This table covers 6 films that contain copper. The columns give mean nearest-neighbour distance and surface energy, calculated with MACE-MPA-0 in MACE.

\begin{tabular}{lrrrr}
\hline
crystal & crystal structure & film & mean nearest-neighbour distance (Å) & surface energy (J/m²) \\
\hline
GaCuSe2(110) & I-42d & 7.9 Å & 2.390 & 0.36 \\
AlCu(100) & C2/m & 6.0 Å & 2.440 & 1.27 \\
Al2CoCu(110) & P4/mmm & 6.1 Å & 2.463 & 1.50 \\
NiCu5(010) & C2/m & 5.4 Å & 2.509 & 1.53 \\
CuAuBi(100) & P4/nmm & 4.2 Å & 2.654 & 0.58 \\
TiCuSb(11-20) & P6\_3/mmc & 9.0 Å & 2.677 & 0.74 \\
\hline
\end{tabular}

NiCu5(010) has the highest surface energy in the table, 1.53 J/m². The lowest surface energy belongs to GaCuSe2(110), with 0.36 J/m². Here the mean nearest-neighbour distance says little about the surface energy. No clear trend is seen.